### Density and volume per atom of crystals that contain calcium, computed values

The density and volume per atom of the 13 crystals that contain calcium in the following table are calculated values, obtained with PBE as implemented in VASP 6.6.1. The column of mean atomic masses is taken from the formulas and does not come from the calculations.

| crystal | structure | density (g/cm³) | mean atomic mass (u) | volume per atom (Å³) |
|---|---|---|---|---|
| Ca2Ge3N | P4/mmm | 3.44 | 52.0 | 25.14 |
| CaBi2 | I4/mmm | 6.92 | 152.7 | 36.65 |
| Ca3Si2 | R-3c | 2.08 | 35.3 | 28.11 |
| CaZr | WC type | 3.85 | 65.7 | 28.32 |
| Ca4Si3N | P1 | 2.32 | 32.3 | 23.12 |
| CaMn3 | Cu3Au type | 4.74 | 51.2 | 17.96 |
| Ca2Sn2N | I4/mmm | 4.93 | 66.3 | 22.34 |
| BaCaBr4 | F-43m | 4.04 | 82.8 | 34.04 |
| Ca5SiP2 | P4/mmm | 1.73 | 36.3 | 34.81 |
| Ca2SiN2 | P4/mbm | 3.37 | 27.3 | 13.41 |
| Ca3Ti | P4/mmm | 2.08 | 42.0 | 33.49 |
| CaLi2O2 | P-4m2 | 1.91 | 17.2 | 14.92 |
| CaCo | zinc blende | 2.55 | 49.5 | 32.19 |

There is a general tendency for the mean atomic mass to be higher in crystals whose density is higher. Ca2SiN2 and Ca3Ti go against this: Ca2SiN2 has the higher density of the two (3.37 g/cm³ against 2.08 g/cm³), yet its mean atomic mass is lower (27.3 u against 42.0 u). The atoms of Ca3Ti take up more room than those of Ca2SiN2, 33.49 Å³ per atom compared with 13.41 Å³, and this is why Ca3Ti is the less dense crystal although its atoms are heavier. Density is simply mean atomic mass divided by volume per atom. Ca4Si3N and Ca5SiP2 likewise depart from the tendency, since Ca4Si3N has the higher density (2.32 g/cm³ versus 1.73 g/cm³) while its mean atomic mass of 32.3 u is lower than the 36.3 u found for Ca5SiP2. Density is the mean atomic mass over the volume per atom, so Ca5SiP2 can be less dense than Ca4Si3N while having heavier atoms only if they take up more room. They do, at 34.81 Å³ per atom against 23.12 Å³. Of all the crystals in the table, CaBi2 shows the highest density (6.92 g/cm³) and Ca5SiP2 the lowest (1.73 g/cm³).